Below you will find mean nearest-neighbour distance and formation energy of 10 crystals that contain zinc. The numbers come from SevenNet-0+D3(BJ) calculations run in SevenNet. Keep in mind that the mean atomic mass is taken from the formula rather than calculated.

```
crystal	mean nearest-neighbour distance (Å)	formation energy (eV/atom)	mean atomic mass (u)
ZnBe5O6 (Cm)	1.6597	-2.52	17.2
ZnSnO3 (C2/m)	1.9868	-1.64	46.4
ZnSnN2 (Pna2_1)	2.0631	-0.10	53.0
Zn2Cd3Sn3O8 (C2)	2.0691	-1.19	59.5
MgZnIn4O8 (F-43m)	2.0817	-1.79	48.4
ZnCd5O6 (P31m)	2.1149	-1.11	60.3
MgZn2O3 (P2_1/m)	2.1170	-1.89	33.8
ZnHg2Se3 (C2)	2.5182	-0.29	117.2
ZnBe2Cd3Te6 (P1)	2.5322	-0.33	98.9
CaZnCdTe3 (P3m1)	2.7807	-0.66	100.1
```

In most cases a higher formation energy goes along with a higher mean atomic mass. ZnSnN2 and CaZnCdTe3 are a case where it does not hold. ZnSnN2 has −0.10 eV/atom for formation energy and CaZnCdTe3 has −0.66 eV/atom, yet the mean atomic mass of ZnSnN2 is lower, at 53.0 u against 100.1 u.